The table lists the band gaps of 11 crystals of space group P6_3mc, calculated with HSE06@PBE in GPAW. All structures had first been relaxed with PBE. The mean atomic mass was not a calculated result but followed from the formula.

```
crystal  mean atomic mass (u)  band gap (eV)
ZnPbTe2                 131.9          0.968
ZnTe                     96.5          1.912
CdS                      72.2          1.939
ZnSe                     72.2          2.129
MgZnSe2                  61.9          2.491
MgCd2S3                  57.6          2.496
Be2HgS3                  52.5          2.003
CdHBrO                   52.3          2.671
ZnS                      48.7          3.170
ZnO                      40.7          2.361
AsH4F                    16.3          5.962
```

- On the whole, the mean atomic mass fell as the band gap rose, though not in every case.
- One exception was MgZnSe2: its band gap was larger than that of Be2HgS3 (2.491 eV against 2.003 eV), yet its mean atomic mass was higher (61.9 u against 52.5 u).
- Of all entries, the band gap was largest for AsH4F (5.962 eV) and smallest for ZnPbTe2 (0.968 eV).
- For ZnO 2.361 eV, ZnS 3.170 eV, ZnSe 2.129 eV, ZnTe 1.912 eV, the band gap did not follow the step down the group in a consistent way.